Iron-doped crystals: maximum atomic spin moment and gap between filled and empty levels

For 12 iron-doped crystals, the maximum atomic spin moment and gap between filled and empty levels given here were calculated with r2SCAN, using VASP. The calculations start from structures that had already been relaxed at the PBEsol level.

| crystal | crystal structure | defect | max. spin moment of an atom (μB) | gap between filled and empty levels (eV) |
|---|---|---|---|---|
| VCr2O6 | P4_2/mnm | Fe-doped, cell of 36 atoms | 2.38 | 0.00 |
| SnC | P6_3mc | Fe-doped, cell of 32 atoms | 3.20 | 0.00 |
| NiO | R-3m | Fe-doped, cell of 28 atoms | 3.53 | 0.00 |
| MnO | R-3m | Fe-doped, −3.6% biaxial strain in the (0001) plane, cell of 28 atoms | 4.42 | 0.00 |
| MgSe | zinc blende | Fe-doped, cell of 54 atoms | 3.44 | 0.00 |
| MgZnCd2S4 | P3m1 | Fe-doped, cell of 32 atoms | 3.44 | 0.00 |
| MnMoO4 | P2/c | Fe-doped, cell of 24 atoms | 4.28 | 0.04 |
| Ta2NiO6 | P4_2/mnm | Fe-doped, cell of 36 atoms | 3.68 | 0.14 |
| Li2CoCl4 | Cmmm | Fe-doped, cell of 28 atoms | 3.69 | 0.26 |
| LuNbSi2O8 | I-4m2 | Fe-doped, cell of 36 atoms | 1.68 | 0.58 |
| Ga3InN4 | P3m1 | Fe-doped, cell of 32 atoms | 3.90 | 0.81 |
| SiGeO4 | C222_1 | Fe-doped, cell of 24 atoms | 3.23 | 1.17 |

The maximum atomic spin moment does not appear to follow the gap between filled and empty levels in any systematic way for the crystals listed here.